In this exercise we look at 9 crystals of four elements. For each one, the maximum zone-centre phonon frequency without LO shift, electronic permittivity and minimum direct gap were calculated with PBE, using VASP.

```json
[
  {"crystal": "K2CaC2O6", "structure": "R-3m", "max. phonon at Γ, no LO shift (cm⁻¹)": 1385, "electronic relative permittivity": 2.5, "minimum direct gap (eV)": 4.352},
  {"crystal": "Sr2Li2Mg2O5", "structure": "P-3m1", "max. phonon at Γ, no LO shift (cm⁻¹)": 614, "electronic relative permittivity": 3.6, "minimum direct gap (eV)": 3.631},
  {"crystal": "Sr2TaGaO6", "structure": "I4/m", "max. phonon at Γ, no LO shift (cm⁻¹)": 807, "electronic relative permittivity": 4.5, "minimum direct gap (eV)": 4.067},
  {"crystal": "Ba2YTaO6", "structure": "Fm-3m", "max. phonon at Γ, no LO shift (cm⁻¹)": 796, "electronic relative permittivity": 4.6, "minimum direct gap (eV)": 3.378},
  {"crystal": "Ba2ZrSnO6", "structure": "Fm-3m", "max. phonon at Γ, no LO shift (cm⁻¹)": 731, "electronic relative permittivity": 4.6, "minimum direct gap (eV)": 3.746},
  {"crystal": "Mg3Zn2CdS6", "structure": "P3m1", "max. phonon at Γ, no LO shift (cm⁻¹)": 394, "electronic relative permittivity": 4.9, "minimum direct gap (eV)": 1.911},
  {"crystal": "Ba2ScNbO6", "structure": "Fm-3m", "max. phonon at Γ, no LO shift (cm⁻¹)": 763, "electronic relative permittivity": 5.2, "minimum direct gap (eV)": 2.728},
  {"crystal": "BaZr2SnO6", "structure": "Amm2", "max. phonon at Γ, no LO shift (cm⁻¹)": 686, "electronic relative permittivity": 5.4, "minimum direct gap (eV)": 3.458},
  {"crystal": "Zn2BeTeS2", "structure": "Imm2", "max. phonon at Γ, no LO shift (cm⁻¹)": 504, "electronic relative permittivity": 6.7, "minimum direct gap (eV)": 1.379}
]
```

Now compare minimum direct gap with maximum zone-centre phonon frequency without LO shift. On the whole, the crystals with a larger minimum direct gap are also the ones whose maximum zone-centre phonon frequency without LO shift is higher. Compare Sr2Li2Mg2O5 and Ba2ScNbO6. Sr2Li2Mg2O5 has the larger minimum direct gap, 3.631 eV against 2.728 eV. But its maximum zone-centre phonon frequency without LO shift, 614 cm⁻¹, is lower than the 763 cm⁻¹ of Ba2ScNbO6. The maximum zone-centre phonon frequency without LO shift ranges from 394 cm⁻¹ for Mg3Zn2CdS6 up to 1385 cm⁻¹ for K2CaC2O6.